Point defects in crystals that contain yttrium: computed outward shift of the neighbours and gap between filled and empty levels

For 8 point defects in crystals that contain yttrium, the outward shift of the neighbours and gap between filled and empty levels were computed with PBEsol in Quantum ESPRESSO. The table shows them.

| crystal | crystal structure | defect | mean outward shift of neighbours (Å) | gap between filled and empty levels (eV) |
|---|---|---|---|---|
| YPO4 | I4_1/amd | O vacancy, cell of 35 atoms | -0.162 | 4.08 |
| YSc2InN4 | P2/m | In-on-Y antisite, cell of 32 atoms | -0.011 | 0.87 |
| La5YO9 | Cm | O vacancy (site 5 of 9), cell of 29 atoms | 0.054 | 0.40 |
| Y2VGaO7 | Cm | Y vacancy, cell of 32 atoms | 0.303 | 0.22 |
| Y2Sc2InN5 | Cm | Y vacancy (site 2 of 2), cell of 29 atoms | 0.140 | 0.00 |
| YSc4Al2N7 | Cm | Sc vacancy (site 4 of 4), cell of 41 atoms | 0.156 | 0.00 |
| YAuO2 | P6_3/mmc | Y vacancy, cell of 31 atoms | 0.251 | 0.00 |
| YSc2N3 | P2/m | N vacancy (site 3 of 4), cell of 23 atoms | 0.080 | 0.00 |

On the whole, the outward shift of the neighbours is smaller where the gap between filled and empty levels is larger. Compare the Y vacancy in Y2VGaO7 with the Y vacancy in Y2Sc2InN5: gap between filled and empty levels 0.22 eV against 0.00 eV, outward shift of the neighbours 0.303 Å against 0.140 Å. The gap between filled and empty levels of the Y vacancy in Y2VGaO7 is larger, and still its outward shift of the neighbours is larger.